For 11 crystals that contain lanthanum, the Fermi velocity and volume per atom were calculated with PBEsol using GPAW. The results are collected in the following table. The mean atomic mass listed in the table is not a result of the calculations but follows directly from the chemical formula.

| crystal | structure | mean atomic mass (u) | mean Fermi velocity (×10⁵ m/s) | volume per atom (Å³) |
|---|---|---|---|---|
| LaPd3 | Cu3Au type | 115 | 7.4 | 17.96 |
| LaCdCuPt | F-43m | 127 | 6.0 | 20.15 |
| LaSi2 | P6/mmm | 65 | 5.9 | 21.01 |
| LaH2 | fluorite | 47 | 5.1 | 14.60 |
| CaLaCd2 | Heusler | 101 | 4.6 | 27.81 |
| LaAg2 | P6/mmm | 118 | 4.2 | 23.41 |
| LaMnAg2 | P4/mmm | 102 | 4.1 | 20.31 |
| LaI | NiAs type | 133 | 3.9 | 31.44 |
| LaBi | CsCl type | 174 | 3.4 | 31.55 |
| LaTaCoAu | Amm2 | 144 | 3.0 | 20.32 |
| LaCeMg2 | Heusler | 82 | 0.9 | 28.50 |

Across the table, the volume per atom tends to decrease as the Fermi velocity increases, though not in every case. One departure from the trend concerns CaLaCd2 and LaTaCoAu. With a Fermi velocity of 4.6 ×10⁵ m/s, CaLaCd2 lies above LaTaCoAu at 3.0 ×10⁵ m/s, but its volume per atom, 27.81 Å³, is larger than that of LaTaCoAu, 20.32 Å³. The comparison of LaCdCuPt with LaH2 gives a further counterexample. Here LaCdCuPt has the higher Fermi velocity (6.0 ×10⁵ m/s versus 5.1 ×10⁵ m/s), and its volume per atom, at 20.15 Å³, is nevertheless larger than the value of 14.60 Å³ for LaH2. No crystal in the table exceeds the Fermi velocity of LaPd3, which is 7.4 ×10⁵ m/s, and none falls below that of LaCeMg2, which is 0.9 ×10⁵ m/s.